A comparison of outward shift of the neighbours, maximum shift of a host atom and defect formation energy in point defects in crystals that contain rubidium

For this report, 14 point defects in crystals that contain rubidium were studied. Their outward shift of the neighbours, maximum shift of a host atom and defect formation energy, as calculated with MACE-MPA-0 in MACE 0.3.16, are shown in the table.

```
crystal     crystal structure                                                                defect  mean outward shift of neighbours (Å)  max. shift of a host atom (Å)  defect formation energy (eV)
Rb3AuO2                  R-3c                                           O vacancy, cell of 23 atoms                                 −1.36                          1.357                         3.296
RbLaAu4O8                 I-4                             O vacancy (site 2 of 2), cell of 27 atoms                                 −0.20                          0.450                         1.873
RbNbO3                   Amm2                                          Nb vacancy, cell of 29 atoms                                 −0.19                          1.819                        11.966
Rb                        hcp                                          Rb vacancy, cell of 35 atoms                                 −0.05                          0.065                         0.184
CsRbGeF6                F-43m                                   Cs-on-Rb antisite, cell of 36 atoms                                  0.03                          0.038                        −0.098
Rb3NbO8                 I-42m                            Rb vacancy (8-fold site), cell of 23 atoms                                  0.04                          0.142                         3.058
Cs2RbI3                I4/mmm                                   Cs-on-Rb antisite, cell of 30 atoms                                  0.09                          0.101                        −0.120
RbKSn2O3                 R-3m  Rb vacancy, +1% biaxial strain in the (0001) plane, cell of 27 atoms                                  0.11                          0.107                         1.678
CsRbOs4O12              F-43m                                          Os vacancy, cell of 35 atoms                                  0.17                          0.429                         2.949
CsRb3H4                 Pm-3m                                          Rb vacancy, cell of 31 atoms                                  0.20                          0.213                         1.116
RbLi6BiO6                R-3m                                           O vacancy, cell of 27 atoms                                  0.25                          0.398                         2.792
RbTmS2                   R-3m                                          Tm vacancy, cell of 27 atoms                                  0.27                          0.288                         9.100
CsRbH2                   R-3m                                          Rb vacancy, cell of 27 atoms                                  0.28                          0.294                         1.125
RbLuO2                   R-3m                                          Lu vacancy, cell of 27 atoms                                  0.34                          0.348                        12.807
```

The defect formation energy and the maximum shift of a host atom seem to follow each other: in most cases, a crystal with a higher defect formation energy also has a larger maximum shift of a host atom. An exception is the Tm vacancy in RbTmS2: its defect formation energy is higher than that of the O vacancy in RbLaAu4O8 (9.100 eV against 1.873 eV), yet its maximum shift of a host atom is smaller (0.288 Å against 0.450 Å). If the table is split, the 8 crystals that contain oxygen give a mean maximum shift of a host atom of 0.631 Å, and the remaining crystals give 0.166 Å. The largest maximum shift of a host atom is found for the Nb vacancy in RbNbO3 and the smallest for the Cs-on-Rb antisite in CsRbGeF6, with values of 1.819 Å and 0.038 Å.